Mean nearest-neighbour distance and density across crystals of three elements

This entry covers 19 crystals of three elements. Their mean nearest-neighbour distance and density come from SevenNet-l3i5+D3(BJ) calculations run in SevenNet 0.13.0. The column for the mean atomic mass is taken from the formula rather than from the calculations.

```
crystal          structure  mean nearest-neighbour distance (Å)  mean atomic mass (u)  density (g/cm³)
GaPO4                  I-4                                1.596                    27             3.10
TiSiO4               F-43m                                1.660                    23             1.86
AlCuF4                Cmmm                                1.872                    28             3.92
Si5GeC6               P3m1                                1.891                    24             3.73
YTaO4                 P2/c                                1.987                    56             7.45
AlIn2N3               Imm2                                1.988                    50             5.99
ZrTiO4                Cmmm                                1.999                    34             4.75
YAl3N4                C2/m                                2.032                    28             4.74
ZrHfO4                  Pc                                2.078                    56             8.14
ZnSn2O3               Cmm2                                2.094                    58             5.64
CaZrO3    cubic perovskite                                2.242                    36             4.19
SrZrO3    cubic perovskite                                2.260                    45             5.18
MgIn2S4             P6_3mc                                2.482                    55             3.87
Ca4As2O             I4/mmm                                2.540                    47             3.50
Zr3HfS8              P-4m2                                2.560                    59             4.78
Sb4Se3S3            Pmn2_1                                2.605                    82             5.42
HgCdSe2             P6_3mc                                2.663                   118             6.69
Ca4Bi2O             I4/mmm                                2.672                    85             5.47
Bi5SbTe9                Cm                                3.077                   154             7.72
```

Crystals with a higher mean atomic mass mostly have a larger mean nearest-neighbour distance as well. It does not hold for YTaO4 and CaZrO3. Here the crystal with the higher mean atomic mass, YTaO4 (56 u against 36 u), is also the one whose mean nearest-neighbour distance is smaller (1.987 Å against 2.242 Å). Bi5SbTe9 has the largest mean nearest-neighbour distance in the table, at 3.077 Å, and GaPO4 the smallest, at 1.596 Å.